Values of minimum direct gaps obtained for crystals that contain selenium

The table below lists the minimum direct gaps of 9 crystals that contain selenium, as calculated with PBEsol in PySCF. Before these calculations, the structures had been relaxed using rev-vdW-DF2. No calculation was needed for the mean atomic mass, which was derived from the formula of each crystal.

```
crystal       structure  mean atomic mass (u)  minimum direct gap (eV)
WSe2           P6_3/mmc                113.93                     1.54
WMoSe4            P-3m1                 99.28                     1.27
WMoTe2SeS          P3m1                107.67                     0.82
WMoTe3Se           P3m1                123.59                     0.69
Mo4Te6SeS            Pm                105.04                     0.66
W3MoSe6S2          P3m1                 98.78                     0.57
GeSnTeSe         Pmc2_1                 99.48                     0.56
Ge2Sn2Te2SeS         Pm                 93.61                     0.35
Pb8Se5S3             Pm                134.29                     0.24
```

The minimum direct gap ranged from 0.24 eV for Pb8Se5S3 to 1.54 eV for WSe2. The mean atomic mass and the minimum direct gap did not appear to be related in any clear way for these crystals. For the 5 crystals in the table that contain tungsten, the minimum direct gap averaged 0.98 eV. The remaining crystals averaged 0.45 eV. The crystals WMoSe4 and W3MoSe6S2 had nearly the same mean atomic mass (99.28 u and 98.78 u) but clearly different values of minimum direct gap (1.27 eV and 0.57 eV).